Calculated band gaps of crystals that contain indium

We calculated the band gaps of 10 crystals that contain indium with vdW-DF-cx, using SIESTA, and the results are given below. The geometries used here came from an earlier relaxation with PBE. The mean atomic mass came from the formula, not from the calculations.

<table>
<tr><th>crystal</th><th>structure</th><th>mean atomic mass (u)</th><th>band gap (eV)</th></tr>
<tr><td>GaInAs2</td><td>Cm</td><td>84</td><td>0.0</td></tr>
<tr><td>Al2In4P3N3</td><td>Cm</td><td>54</td><td>0.0</td></tr>
<tr><td>Sc2AlGaInN5</td><td>Cm</td><td>37</td><td>1.7</td></tr>
<tr><td>GaInO3</td><td>R32</td><td>47</td><td>1.3</td></tr>
<tr><td>ZnIn4CdO8</td><td>F-43m</td><td>55</td><td>0.9</td></tr>
<tr><td>Sc2AlInN4</td><td>C2/m</td><td>36</td><td>1.6</td></tr>
<tr><td>ScInO3</td><td>R32</td><td>42</td><td>2.7</td></tr>
<tr><td>In4SeS5</td><td>C2</td><td>70</td><td>0.0</td></tr>
<tr><td>GaIn3N4</td><td>Cm</td><td>59</td><td>0.0</td></tr>
<tr><td>ScAlInN3</td><td>Cc</td><td>38</td><td>2.1</td></tr>
</table>

Crystals with a larger band gap mostly had a lower mean atomic mass. One exception was ScInO3: its band gap was larger than that of Sc2AlInN4 (2.7 eV against 1.6 eV), yet its mean atomic mass was higher (42 u against 36 u). For the crystals that contain scandium, 4 in all, the mean band gap came to 2.0 eV. The others averaged 0.4 eV.

The calculations gave no answer on whether each of these crystals can be made. Some have been described only on paper.